Listed below are 13 crystals that contain beryllium together with their volume per atom and lattice thermal conductivity at 300 K, as obtained from calculations with PBEsol in Quantum ESPRESSO.

| crystal | volume per atom (Å³) | lattice thermal conductivity at 300 K (W/(m K)) |
|---|---|---|
| BeCdSe2 (P-4m2) | 22.014 | 10.26 |
| LiBeAs (P4/nmm) | 14.141 | 10.28 |
| BaBe2N2 (I4/mcm) | 13.225 | 12.29 |
| SrBe2N2 (I4/mcm) | 11.635 | 14.23 |
| BeSO4 (I-4) | 11.788 | 14.54 |
| MgBeSe2 (P-4m2) | 21.178 | 22.30 |
| ZnBeS2 (P-4m2) | 16.584 | 30.16 |
| MgBe2N2 (P-3m1) | 7.583 | 40.86 |
| Be2SeS (P-4m2) | 15.465 | 88.24 |
| Be2C (antifluorite) | 6.672 | 112.07 |
| BeO (P4_2/mnm) | 7.149 | 212.20 |
| BeO (wurtzite) | 6.880 | 360.98 |
| BeO (zinc blende) | 6.875 | 427.92 |

The volume per atom and the lattice thermal conductivity at 300 K show a broad tendency to run in opposite directions. Crystals with a larger volume per atom mostly have a lower lattice thermal conductivity at 300 K. A counterexample is provided by Be2SeS and SrBe2N2. The former has the larger volume per atom, 15.465 Å³ as opposed to 11.635 Å³, but the higher lattice thermal conductivity at 300 K, 88.24 W/(m K) as opposed to 14.23 W/(m K). Another case of this kind concerns MgBeSe2 and LiBeAs. The volume per atom of MgBeSe2, at 21.178 Å³, is larger than the 14.141 Å³ found for LiBeAs. Nevertheless, its lattice thermal conductivity at 300 K is higher, with 22.30 W/(m K) compared with 10.28 W/(m K).